## Computed formation energy and minimum direct gap of crystals that contain zirconium

The table gives formation energy and minimum direct gap of 9 crystals that contain zirconium. These are calculated values, obtained with r2SCAN in GPAW. Mean atomic mass is included for reference. It is derived from the formula alone.

| crystal | structure | mean atomic mass (u) | formation energy (eV/atom) | minimum direct gap (eV) |
|---|---|---|---|---|
| ZrHfO4 | P4/mmm | 55.62 | -3.7164 | 3.953 |
| Zr3TiO8 | Amm2 | 37.46 | -3.5750 | 3.308 |
| Zr3TiS2O6 | Pm | 40.14 | -3.0428 | 2.057 |
| ZrAl2PbO6 | P4/mmm | 44.84 | -2.7281 | 3.039 |
| ZrSi2O6 | Immm | 27.04 | -2.3435 | 2.795 |
| ZrSnPb2O6 | Fm-3m | 72.03 | -2.1359 | 3.004 |
| Zr3HfSe8 | C2/m | 90.33 | -1.4960 | 0.591 |
| Zr3Si3N8 | P31c | 33.57 | -1.3026 | 2.596 |
| ZrCoP | half-Heusler | 60.38 | -1.0159 | 2.252 |

Crystals with a larger minimum direct gap mostly have a lower formation energy. Compare ZrSnPb2O6 and Zr3TiS2O6. Minimum direct gap: 3.004 eV and 2.057 eV. Formation energy: -2.1359 eV/atom and -3.0428 eV/atom. So ZrSnPb2O6 has the larger minimum direct gap but the higher formation energy. The minimum direct gap ranges from 0.591 eV for Zr3HfSe8 to 3.953 eV for ZrHfO4.